# Crystals that contain indium compared by Debye temperature, shear modulus and density

None of the numbers in this table were measured. They are the Debye temperature, shear modulus and density of 7 crystals that contain indium, computed with r2SCAN in the unnamed code.

| crystal | structure | elastic Debye temperature (K) | shear modulus (GPa) | density (g/cm³) |
|---|---|---|---|---|
| ScInN2 | Cm | 413.6 | 48 | 5.23 |
| Ga2In2AsP3 | Cmm2 | 342.1 | 42 | 4.74 |
| Al2In2AsP3 | Cmm2 | 367.6 | 40 | 3.98 |
| In2AsP | Pmn2_1 | 271.7 | 31 | 5.15 |
| InAlSb2 | I-42d | 244.0 | 27 | 4.98 |
| LiIn2BiSe2 | I-4m2 | 177.2 | 15 | 5.56 |
| In2Ag2TeSe3 | Fmm2 | 168.6 | 14 | 5.71 |

Crystals with a higher Debye temperature tend to have a higher shear modulus as well. One exception is Al2In2AsP3. Its Debye temperature of 367.6 K is higher than the 342.1 K of Ga2In2AsP3, but its shear modulus, at 40 GPa, is lower than that of Ga2In2AsP3, at 42 GPa. If we separate the 3 crystals that contain phosphorus from the rest, the mean shear modulus comes to 38 GPa for that group and 26 GPa for the others. Of all the crystals in the table, ScInN2 has the highest shear modulus, at 48 GPa, and In2Ag2TeSe3 has the lowest, at 14 GPa.